# Computed bulk modulus and refractive index for crystals with the zinc-blende structure

The table lists bulk modulus and refractive index for 6 crystals with the zinc-blende structure, calculated with PBEsol in the unnamed plane-wave code.

| crystal | bulk modulus (GPa) | long-wavelength refractive index |
|---|---|---|
| GaP | 85 | 3.26 |
| AlAs | 72 | 3.09 |
| AlP | 87 | 2.88 |
| SiC | 222 | 2.66 |
| GaN | 188 | 2.45 |
| AlN | 200 | 2.16 |

- As a rule, the refractive index is lower in crystals whose bulk modulus is higher.
- Compare GaP and AlAs: bulk modulus is 85 GPa and 72 GPa, refractive index is 3.26 and 3.09. So GaP has the higher bulk modulus but the higher refractive index.
- Bulk modulus ranges from 72 GPa for AlAs to 222 GPa for SiC.
- Down the group, bulk modulus falls at each step: AlN 200 GPa, AlP 87 GPa, AlAs 72 GPa.